The table lists band gaps for 20 crystals of space group I-4, calculated at the HSE06 level with the unnamed code. The crystal structures were relaxed beforehand with r2SCAN. The mean atomic mass needs no calculation of the crystal and is derived from the formula alone.

| crystal | mean atomic mass (u) | band gap (eV) |
|---|---|---|
| Zr2HfTiO8 | 45 | 5.120 |
| Sr2SiGeN4 | 41 | 4.707 |
| HfTiGe2O8 | 42 | 4.322 |
| ZnBeGe2N4 | 34 | 3.825 |
| Ba2SiGeN4 | 54 | 3.530 |
| NaGaSnS4 | 49 | 3.480 |
| Na2BeSnS4 | 38 | 3.446 |
| ZnCu2SiS4 | 44 | 2.988 |
| CdCu2SiS4 | 49 | 2.534 |
| BeAg2SnS4 | 59 | 2.077 |
| BaCaW2S8 | 67 | 1.983 |
| CaCdSn2P4 | 64 | 1.488 |
| Cu2GePbS4 | 67 | 1.406 |
| GaCuHg2S4 | 83 | 0.979 |
| In2CuAuS4 | 77 | 0.815 |
| Cu2ZnSnSe4 | 78 | 0.776 |
| GaCuHg2Te4 | 131 | 0.544 |
| CuAgHgSnSe4 | 101 | 0.249 |
| CdCuGe2P4 | 56 | 0.000 |
| CdGe2SnP4 | 63 | 0.000 |

For the 3 crystals that contain nitrogen, the mean band gap comes to 4.021 eV, while the other crystals give 1.895 eV. In general, the band gap is smaller where the mean atomic mass is higher. The tendency does not hold for GaCuHg2S4 and CdCuGe2P4. With a higher mean atomic mass (83 u against 56 u), GaCuHg2S4 still has a larger band gap (0.979 eV against 0.000 eV).